The table lists bulk modulus, formation energy and volume per atom for 8 crystals of space group I4mm. All values were calculated with PBEsol in the unnamed code.

```
crystal      bulk modulus (GPa)  formation energy (eV/atom)  volume per atom (Å³)
ZrTiMoN3                 282.30                     -1.3462                  10.4
Y4Cu4Se3SO4               94.30                     -2.0419                  15.5
Sc2Hf2Cu3Ag              108.66                     -0.1458                  17.2
Sc2Hf2CuAg3              106.94                     -0.1148                  18.5
La4SnPb3O4                62.69                     -2.1921                  23.3
Ga4Bi3Sb                  45.36                      0.0422                  25.3
Al4Bi3Sb                  27.53                      0.0803                  27.5
In4Bi3Sb                  40.59                     -0.0028                  28.8
```

The highest bulk modulus in the table belongs to ZrTiMoN3. The lowest belongs to Al4Bi3Sb. Bulk modulus and volume per atom tend to move in opposite directions. Where the bulk modulus is higher, the volume per atom is usually smaller. Compare Sc2Hf2Cu3Ag with Y4Cu4Se3SO4. Sc2Hf2Cu3Ag has the higher bulk modulus: 108.66 GPa against 94.30 GPa. Its volume per atom is larger, though: 17.2 Å³ against 15.5 Å³. 3 crystals here contain bismuth. Their mean bulk modulus is 37.83 GPa. For the others, it is 130.98 GPa. Consider Al4Bi3Sb 27.53 GPa, Ga4Bi3Sb 45.36 GPa, In4Bi3Sb 40.59 GPa. Here the bulk modulus changes direction along the group.